In this experiment 15 crystals that contain silicon were calculated with r2SCAN+rVV10 in VASP 6.6.1, and their densities of states near the Fermi level are set out below. The crystal structures had been relaxed beforehand with r2SCAN. Only the mean atomic mass is not a computed value. It is given by the formula of each crystal.

```
crystal      structure  DOS within 0.2 eV of the Fermi level (states/eV per atom)  mean atomic mass (u)
Ni2Si         P6_3/mmc                                                       0.55                    48
Ni3SiSn3            Cm                                                       0.37                    80
Si2SnPbC2         Imm2                                                       0.26                    68
Pd4Si3Ge2         Amm2                                                       0.33                    73
NbW2Si3Ge3        I4mm                                                       0.23                    85
W2MoSi4Ge2        Fmm2                                                       0.08                    80
HfWSiC             R3m                                                       0.25                   101
NbWSi4            Amm2                                                       0.53                    65
TiPdSi2         P2_1/m                                                       0.29                    53
CoNiRuSi6         Imm2                                                       0.31                    43
Ti2V2Si3Ge          Pm                                                       0.64                    44
Cu2SiP2           Pmmm                                                       0.37                    43
TiTa2Si3Ge3         C2                                                       0.24                    79
ZrTi2VSi4         Pmm2                                                       0.50                    44
W3Si5Ge             Cm                                                       0.08                    85
```

Dividing the table by whether the crystals contain tungsten gives a mean density of states near the Fermi level of 0.23 states/eV per atom for the 5 that do and 0.39 states/eV per atom for those that do not. On the whole, the density of states near the Fermi level is lower where the mean atomic mass is higher. The tendency fails for NbWSi4 relative to CoNiRuSi6: the mean atomic mass is higher for NbWSi4 (65 u, as against 43 u), whereas the density of states near the Fermi level is higher (0.53 states/eV per atom, as against 0.31 states/eV per atom).